## Computed distance to the site's neighbours, density of states near the Fermi level and substitution energy of gallium-doped crystals

This table collects calculated values of distance to the site's neighbours, density of states near the Fermi level and substitution energy for 11 gallium-doped crystals. The calculations used r2SCAN as implemented in the unnamed plane-wave code.

```
crystal   crystal structure                                                                defect  mean distance to neighbours (Å)  DOS within 0.4 eV of the Fermi level (states/eV per atom)  substitution energy (eV)
WMoSi2C4               P3m1                                            Ga-doped, cell of 32 atoms                           2.0165                                                      0.385                     1.564
Si8GeC7                  Pm                                            Ga-doped, cell of 32 atoms                           2.0558                                                      0.014                    −0.366
Cd5HgO6                C2/m                                            Ga-doped, cell of 36 atoms                           2.0706                                                      0.038                    −1.322
Si4GeC3               P-43m                                            Ga-doped, cell of 64 atoms                           2.1448                                                      0.124                     0.905
SiGe6C                 P3m1                                            Ga-doped, cell of 32 atoms                           2.3777                                                      0.103                     0.083
CaSi2                  R-3m  Ga-doped, −1.2% biaxial strain in the (0001) plane, cell of 48 atoms                           2.4357                                                      0.145                     0.138
Si3Ge6Sn                R3m                                            Ga-doped, cell of 30 atoms                           2.4402                                                      0.098                     0.060
CaRu4Sn6              I-42m                                            Ga-doped, cell of 33 atoms                           2.6364                                                      0.712                     0.508
Cu2Sb                P4/nmm                                            Ga-doped, cell of 24 atoms                           2.6555                                                      0.302                     0.114
Al2Mo                  Cmmm                                            Ga-doped, cell of 54 atoms                           2.7607                                                      0.609                     0.288
TiNbAl6                C2/m                                            Ga-doped, cell of 24 atoms                           2.8153                                                      0.300                     0.083
```

As a rule, a higher substitution energy goes with a higher density of states near the Fermi level, though the rule need not hold for every pair. Compare Ga-doped Si4GeC3 with Ga-doped Cu2Sb. The substitution energy is 0.905 eV for Ga-doped Si4GeC3 and 0.114 eV for Ga-doped Cu2Sb. The density of states near the Fermi level, however, is 0.124 states/eV per atom for Ga-doped Si4GeC3 and 0.302 states/eV per atom for Ga-doped Cu2Sb, so it is lower for Ga-doped Si4GeC3. Of all crystals in the table, Ga-doped CaRu4Sn6 has the highest density of states near the Fermi level, at 0.712 states/eV per atom. The lowest density of states near the Fermi level belongs to Ga-doped Si8GeC7, at 0.014 states/eV per atom.